Results for crystals of three elements: maximum atomic spin moments

For this report I calculated the maximum atomic spin moments of 8 crystals of three elements with r2SCAN, using VASP 6.6.1, and the results are collected in the table. Before these calculations, I had relaxed the crystal structures with PBE+U. I did not calculate the mean atomic mass, since it can be worked out from the chemical formula alone.

<table>
<tr><th>crystal</th><th>structure</th><th>max. spin moment of an atom (μB)</th><th>mean atomic mass (u)</th></tr>
<tr><td>CsCrF5</td><td>Pmc2_1</td><td>1.96</td><td>40</td></tr>
<tr><td>CrAsO4</td><td>Pnma</td><td>2.89</td><td>32</td></tr>
<tr><td>CrInO3</td><td>Pnma</td><td>2.84</td><td>43</td></tr>
<tr><td>BaCrF5</td><td>P2_12_12_1</td><td>2.86</td><td>41</td></tr>
<tr><td>Cr6OsO12</td><td>R-3</td><td>2.90</td><td>37</td></tr>
<tr><td>K5VO4</td><td>Pmmn</td><td>1.70</td><td>31</td></tr>
<tr><td>Na8CrO6</td><td>P6_3cm</td><td>1.86</td><td>22</td></tr>
<tr><td>VFe2F9</td><td>P-3m1</td><td>4.22</td><td>28</td></tr>
</table>

I could not find any clear relation between the mean atomic mass and the maximum atomic spin moment in this table. The maximum atomic spin moment ranges from 1.70 μB for K5VO4 to 4.22 μB for VFe2F9.